### Crystals that contain lutetium compared by formation energy and band gap

We calculated the formation energy and band gap of 10 crystals that contain lutetium. The method was PBE, and the runs were done in SIESTA.

\begin{tabular}{lrrr}
\hline
crystal & structure & formation energy (eV/atom) & band gap (eV) \\
\hline
LuTaO4 & P2\_1 & -3.1917 & 3.162 \\
LuMgScO4 & I4mm & -2.9752 & 2.605 \\
LuInSi2O7 & C2 & -2.7074 & 3.279 \\
LuCoNiO4 & R3m & -1.7304 & 0.000 \\
LuI2 & fluorite & -1.1332 & 0.000 \\
LuPd2 & I4/mmm & -0.8214 & 0.000 \\
LaLuIr6B4 & P6/mmm & -0.6720 & 0.000 \\
LuAl6Cu6 & Immm & -0.3360 & 0.000 \\
LuYCuOs & F-43m & -0.2757 & 0.000 \\
CsLuAg8Sb4 & C2/m & -0.1024 & 0.000 \\
\hline
\end{tabular}

In the table, CsLuAg8Sb4 has the highest formation energy. That value is -0.1024 eV/atom. At the other end sits LuTaO4, with -3.1917 eV/atom. Put the formation energy next to the band gap. Where the formation energy is higher, the band gap is mostly smaller.

Compare LuInSi2O7 with LuTaO4. The formation energy is -2.7074 eV/atom for LuInSi2O7 and -3.1917 eV/atom for LuTaO4. The band gap is 3.279 eV for LuInSi2O7 and 3.162 eV for LuTaO4. So here the trend breaks, since the band gap of LuInSi2O7 is larger. Now split the table. 4 crystals contain oxygen. Their mean formation energy is -2.6512 eV/atom. The others average -0.5568 eV/atom.